Below you'll find 11 point defects in crystals that contain tellurium with their density of states near the Fermi level and substitution energy. These are calculated values. The method was PBEsol, run in GPAW 26.7.0.

| crystal | crystal structure | defect | DOS within 0.4 eV of the Fermi level (states/eV per atom) | substitution energy (eV) |
|---|---|---|---|---|
| AlAgTe2 | P3m1 | Pb-doped, cell of 36 atoms | 0.21 | 0.56 |
| GeSb2Te2Se2 | R-3m | Bi-doped, cell of 28 atoms | 0.38 | 0.72 |
| NiTeSe | P3m1 | Cl-doped, cell of 27 atoms | 0.50 | -0.12 |
| GeSb2Te4 | R-3m | Sn-doped, cell of 28 atoms | 0.42 | -0.36 |
| PtTe2 | CdI2 type | As-doped, cell of 27 atoms | 0.35 | 0.25 |
| Cr2AgTe4 | spinel | Li-doped, cell of 28 atoms | 0.34 | -1.11 |
| GaGeSbTe4 | – | Al-doped, sheet, cell of 28 atoms | 0.38 | -0.73 |
| NbSbTe4 | P2/m | Re-doped, cell of 24 atoms | 0.51 | 1.64 |
| Hg2TeS | R3m | Sb-doped, cell of 28 atoms | 0.17 | 0.83 |
| TiPtTe2Se2 | – | Sb-doped, sheet, cell of 24 atoms | 0.40 | 0.70 |
| AlInTe3 | R-3 | Sn-doped, cell of 30 atoms | 0.16 | 0.92 |

Density of states near the Fermi level and substitution energy don't seem to be related here in any clear way. Split the table by whether the crystals contain antimony. The 4 that do average 0.42 states/eV per atom in density of states near the Fermi level, the others 0.30 states/eV per atom.

The defect energies refer to exchange of atoms with the pure elements. The defects themselves are neutral.